Table of mean nearest-neighbour distance and formation energy for crystals that contain zinc

Listed are 12 crystals that contain zinc with their mean nearest-neighbour distance and formation energy, as calculated by rVV10 in VASP.

```
crystal	structure	mean nearest-neighbour distance (Å)	formation energy (eV/atom)
ZnPbTeSe	R3m	2.744	-0.2882
ZnSnTeSe	R3m	2.738	-0.3288
ZnCoTe2	P-4m2	2.674	-0.0058
ZnAl2P2I2	R3m	2.571	-0.3525
ZnPbS2	P-6m2	2.500	-0.5161
ZnGeSe3	R-3	2.469	-0.2320
ZnSnS2	P-6m2	2.457	-0.5419
ZnCoS2	P-4m2	2.366	-0.3687
ZnS	P3m1	2.364	-0.9165
Zn3CdO4	R-3m	2.211	-1.3645
ZnGe2SnO5	P3m1	2.059	-1.2844
HfZnGe2O5	P3m1	2.048	-1.9043
```

The mean nearest-neighbour distance is largest for ZnPbTeSe, with 2.744 Å, and smallest for HfZnGe2O5, with 2.048 Å. Crystals with a larger mean nearest-neighbour distance tend to have a higher formation energy as well, though not without exceptions. The tendency does not hold for ZnPbTeSe compared with ZnCoTe2. With mean nearest-neighbour distance values of 2.744 Å and 2.674 Å, their formation energies are -0.2882 eV/atom and -0.0058 eV/atom, so the formation energy of ZnPbTeSe is lower. A further exception is found for ZnSnTeSe and ZnGeSe3: ZnSnTeSe has the larger mean nearest-neighbour distance (2.738 Å against 2.469 Å), yet its formation energy is lower (-0.3288 eV/atom against -0.2320 eV/atom).